Calculated band gaps of crystals of space group Imm2

The following table contains calculated band gaps for 9 crystals of space group Imm2. The calculations used MGGAC as implemented in VASP. Structural relaxation preceded these calculations and was performed with r2SCAN. The mean atomic mass is not a result of the calculations. It follows from the chemical formula.

| crystal | band gap (eV) | mean atomic mass (u) |
|---|---|---|
| Al3AsP2 | 2.289 | 36.30 |
| Al5As4P | 2.277 | 46.56 |
| Al2Ga2InN5 | 2.166 | 37.83 |
| Al2Ga2InP5 | 2.164 | 46.31 |
| Ga3AsP2 | 2.135 | 57.67 |
| Ga5As4P | 2.079 | 67.93 |
| Al2Ga2InAs5 | 2.061 | 68.28 |
| In3AsP2 | 1.471 | 80.22 |
| In5As4P | 1.121 | 90.48 |

In general, the band gap is smaller where the mean atomic mass is higher. Al5As4P departs from this tendency: its mean atomic mass is higher than that of Al2Ga2InN5 (46.56 u against 37.83 u), yet its band gap is larger (2.277 eV against 2.166 eV). The series Al2Ga2InN5 2.166 eV, Al2Ga2InP5 2.164 eV, Al2Ga2InAs5 2.061 eV replaces one element by heavier members of its group, and the band gap drops at each step. The largest and smallest values of the band gap are those of Al3AsP2 (2.289 eV) and In5As4P (1.121 eV).